## Computed maximum zone-centre phonon frequency without LO shift, bulk modulus and minimum optical phonon frequency of crystals that contain sulfur

Here we list maximum zone-centre phonon frequency without LO shift, bulk modulus and minimum optical phonon frequency for 12 crystals that contain sulfur. The calculations used MACE-MPA-0 and were run in MACE.

| crystal | max. phonon at Γ, no LO shift (cm⁻¹) | bulk modulus (GPa) | min. optical phonon at Γ (cm⁻¹) |
|---|---|---|---|
| CaBe6CdS8 (P-42m) | 557 | 71 | 71.28 |
| MgGeS3 (R-3) | 326 | 70 | 90.82 |
| Mg3FeS8 (R-3) | 512 | 70 | 116.95 |
| LaNbS4 (C2/c) | 383 | 57 | 59.36 |
| La3Sb2S (P-3m1) | 190 | 55 | 65.73 |
| BeCd3Se2S2 (P3m1) | 509 | 54 | 32.08 |
| Zn2Hg2SeS3 (R3m) | 299 | 54 | 24.61 |
| BaMgSO (Cmcm) | 628 | 54 | −35.33 |
| SnSbPS6 (R3) | 359 | 41 | 58.42 |
| Cd3TeSeS (P3m1) | 243 | 39 | 29.87 |
| ScInS2 (R3m) | 315 | 38 | 44.83 |
| Li2TaNbS6 (Pmc2_1) | 421 | 30 | 36.50 |

The highest bulk modulus belongs to CaBe6CdS8 (71 GPa). The lowest bulk modulus belongs to Li2TaNbS6 (30 GPa). Sorting by minimum optical phonon frequency roughly sorts by bulk modulus too. Crystals with a higher minimum optical phonon frequency mostly have a higher bulk modulus. ScInS2 is an exception. Its minimum optical phonon frequency is higher than that of Zn2Hg2SeS3 (44.83 cm⁻¹ against 24.61 cm⁻¹). Yet its bulk modulus is lower: 38 GPa against 54 GPa. This also happens for Li2TaNbS6 and BaMgSO. Li2TaNbS6 has a higher minimum optical phonon frequency than BaMgSO (36.50 cm⁻¹ vs. −35.33 cm⁻¹). Its bulk modulus is still lower than that of BaMgSO (30 GPa vs. 54 GPa). Mean bulk modulus: 65 GPa for the 3 crystals that contain magnesium, 49 GPa for the others.

The table lists phonon frequencies. Imaginary frequencies are written as negative numbers. Where one appears, the structure is not stable in this form.